## Calculated minimum optical phonon frequency and density of crystals of space group Imm2

The minimum optical phonon frequency and density of 13 crystals of space group Imm2 have been calculated with MACE-MPA-0+D3(BJ), using MACE. The results are collected in the following table.

| crystal | min. optical phonon at Γ (cm⁻¹) | density (g/cm³) |
|---|---|---|
| MgHg4Te5 | 20.1 | 7.0 |
| Cd2HgS3 | 29.2 | 5.6 |
| ZrAl2PbO6 | -200.6 | 6.9 |
| Ag2Bi2SO3 | -236.3 | 8.2 |
| YScAl2O6 | -78.0 | 4.8 |
| Cd4HgTe5 | 21.2 | 6.1 |
| W2TeS3 | 16.9 | 8.4 |
| BaSrZr2O6 | -34.5 | 5.7 |
| Li2Bi2SO3 | -74.3 | 5.8 |
| Al3SbAs2 | 78.9 | 4.0 |
| SnSiO4 | -108.7 | 2.8 |
| LaSc3Se6 | -45.5 | 4.9 |
| Zn4CdTeSe4 | 24.7 | 5.4 |

No consistent trend of the minimum optical phonon frequency with the density could be identified in the table. For W2TeS3 a density of 8.4 g/cm³ was obtained, the highest in the set, and for SnSiO4 one of 2.8 g/cm³, the lowest.

Averaged over the 4 crystals that contain sulfur, the density is 7.0 g/cm³, while the remaining crystals average 5.3 g/cm³. A clear difference in minimum optical phonon frequency is found between MgHg4Te5 (20.1 cm⁻¹) and ZrAl2PbO6 (-200.6 cm⁻¹), despite a nearly identical density of 7.0 g/cm³ and 6.9 g/cm³. The phonon frequencies are tabulated with imaginary frequencies given a negative sign. An imaginary frequency signals that the structure, as set up, is not stable.